The table below lists the calculated distance to the site's neighbours and density of states near the Fermi level of 15 point defects in crystals that contain nitrogen. All values were obtained with PBEsol in VASP 6.6.1.

<table>
<tr><th>crystal</th><th>crystal structure</th><th>defect</th><th>mean distance to neighbours (Å)</th><th>DOS within 0.4 eV of the Fermi level (states/eV per atom)</th></tr>
<tr><td>CrWN2</td><td>Pmm2</td><td>25% Ta</td><td>2.142</td><td>0.583</td></tr>
<tr><td>Ti2InN</td><td>P6_3/mmc</td><td>25% Zn</td><td>2.914</td><td>0.491</td></tr>
<tr><td>ZrTiVN3</td><td>P3m1</td><td>16.7% C</td><td>2.152</td><td>0.473</td></tr>
<tr><td>ZrTi4N5</td><td>Immm</td><td>20% O</td><td>2.188</td><td>0.469</td></tr>
<tr><td>WMo3N4</td><td>P-3m1</td><td>8.33% Bi</td><td>2.386</td><td>0.412</td></tr>
<tr><td>Hf2Ti3N5</td><td>C2/m</td><td>16.7% Zr</td><td>2.220</td><td>0.382</td></tr>
<tr><td>Ti2NbCN2</td><td>Imm2</td><td>25% P</td><td>2.396</td><td>0.381</td></tr>
<tr><td>HfTi4N5</td><td>C2/m</td><td>C-doped, cell of 30 atoms</td><td>2.118</td><td>0.376</td></tr>
<tr><td>TiN</td><td>I4/mmm</td><td>12.5% C, −0.75% biaxial strain in the (001) plane</td><td>2.083</td><td>0.370</td></tr>
<tr><td>TaW2N3</td><td>Amm2</td><td>16.7% C, −1.5% biaxial strain in the (100) plane</td><td>2.167</td><td>0.336</td></tr>
<tr><td>Ta2NbCN2</td><td>Amm2</td><td>25% Zr</td><td>2.236</td><td>0.335</td></tr>
<tr><td>Zr2TaC2N</td><td>I4/mmm</td><td>Ti-doped, cell of 30 atoms</td><td>2.232</td><td>0.292</td></tr>
<tr><td>Sc3Te3N</td><td>P-62m</td><td>S-doped, cell of 28 atoms</td><td>2.370</td><td>0.266</td></tr>
<tr><td>Ta3WN4</td><td>P-6m2</td><td>Bi-doped, cell of 32 atoms</td><td>2.429</td><td>0.259</td></tr>
<tr><td>Hf2CN</td><td>R-3m</td><td>25% Ti</td><td>2.197</td><td>0.255</td></tr>
</table>

Of all the entries, CrWN2 with 25% Ta reaches the highest density of states near the Fermi level, 0.583 states/eV per atom, whereas Hf2CN with 25% Ti shows the lowest, 0.255 states/eV per atom. The data give no clear sign that the density of states near the Fermi level depends on the distance to the site's neighbours in this set. Of the entries, 4 crystals contain tantalum, and their mean density of states near the Fermi level is 0.305 states/eV per atom, whereas the remaining crystals average 0.405 states/eV per atom. With an almost equal distance to the site's neighbours, 2.188 Å for ZrTi4N5 with 20% O and 2.197 Å for Hf2CN with 25% Ti, the two crystals still differ clearly in their density of states near the Fermi level: 0.469 states/eV per atom against 0.255 states/eV per atom.